The following table summarizes the electron affinity, ionisation energy and minimum direct gap of 6 films with (110) faces that contain nitrogen, as calculated with GPAW 26.7.0 at the HSE06@PBE level. Prior to these calculations, all structures were relaxed at the r2SCAN level.

| crystal | crystal structure | film | electron affinity (eV) | ionisation energy (eV) | minimum direct gap (eV) |
|---|---|---|---|---|---|
| BN(110) | zinc blende | 11.5 Å | 3.6 | 7.568 | 4.5 |
| NbN(110) | I4_1md | 17.5 Å | 2.2 | 3.008 | 0.8 |
| Si2N2O(110) | Cmc2_1 | 9.4 Å | 2.5 | 7.641 | 5.4 |
| Li4HN(110) | I4_1/a | 5.1 Å | 1.5 | 4.142 | 2.7 |
| NaNO2(110) | Imm2 | 6.1 Å | 2.3 | 7.060 | 4.7 |
| AlN(110) | zinc blende | 4.6 Å | 3.2 | 6.051 | 3.5 |

- Crystals with a higher ionisation energy tend to have a larger electron affinity as well.
- Contrary to this tendency, Si2N2O(110) has a higher ionisation energy than BN(110) (7.641 eV against 7.568 eV), while its electron affinity is smaller (2.5 eV against 3.6 eV).
- The electron affinity ranges from 1.5 eV for Li4HN(110) to 3.6 eV for BN(110).
- Nearly the same ionisation energy is calculated for BN(110) (7.568 eV) and Si2N2O(110) (7.641 eV), while the values of the electron affinity, 3.6 eV and 2.5 eV, are clearly different.